The table below lists the density of states near the Fermi level, formation energy, volume per atom and density of 7 crystals that contain titanium, all calculated with HSE06 in the unnamed code.

```json
[
  {"crystal": "Ti2TaPd3Ge3 (Amm2)", "DOS within 0.2 eV of the Fermi level (states/eV per atom)": 0.3, "formation energy (eV/atom)": -0.700, "volume per atom (Å³)": 15.499, "density (g/cm³)": 9.69},
  {"crystal": "TiIr7 (Fm-3m)", "DOS within 0.2 eV of the Fermi level (states/eV per atom)": 0.7, "formation energy (eV/atom)": -0.424, "volume per atom (Å³)": 14.036, "density (g/cm³)": 20.61},
  {"crystal": "TiV2N (P4/nmm)", "DOS within 0.2 eV of the Fermi level (states/eV per atom)": 0.5, "formation energy (eV/atom)": -0.986, "volume per atom (Å³)": 11.427, "density (g/cm³)": 5.95},
  {"crystal": "Ti2VC3 (Immm)", "DOS within 0.2 eV of the Fermi level (states/eV per atom)": 0.2, "formation energy (eV/atom)": -0.878, "volume per atom (Å³)": 9.488, "density (g/cm³)": 5.33},
  {"crystal": "TiTa2W (Heusler)", "DOS within 0.2 eV of the Fermi level (states/eV per atom)": 1.1, "formation energy (eV/atom)": 0.010, "volume per atom (Å³)": 17.044, "density (g/cm³)": 14.46},
  {"crystal": "ZrHfTi2N4 (Pmm2)", "DOS within 0.2 eV of the Fermi level (states/eV per atom)": 0.2, "formation energy (eV/atom)": -1.704, "volume per atom (Å³)": 10.543, "density (g/cm³)": 8.30},
  {"crystal": "Ti5C2N3 (P-6m2)", "DOS within 0.2 eV of the Fermi level (states/eV per atom)": 0.4, "formation energy (eV/atom)": -0.979, "volume per atom (Å³)": 9.961, "density (g/cm³)": 5.09}
]
```

At the upper end of the range of volume per atom lies TiTa2W with 17.044 Å³, and at the lower end Ti2VC3 with 9.488 Å³. Moving to entries with a higher density, one usually finds that the volume per atom is larger as well.

One deviation concerns TiIr7 and Ti2TaPd3Ge3, where the density is higher for TiIr7 (20.61 g/cm³, compared with 9.69 g/cm³ for Ti2TaPd3Ge3) but the volume per atom of TiIr7 (14.036 Å³) is smaller than that of Ti2TaPd3Ge3 (15.499 Å³). All densities here are computed as the mean atomic mass over the volume per atom. Masses are in u and volumes in Å³, so a factor of 1.6605 converts the quotient to g/cm³. Splitting the table into the 3 crystals that contain nitrogen and the rest gives mean values of volume per atom of 10.644 Å³ and 14.017 Å³, respectively.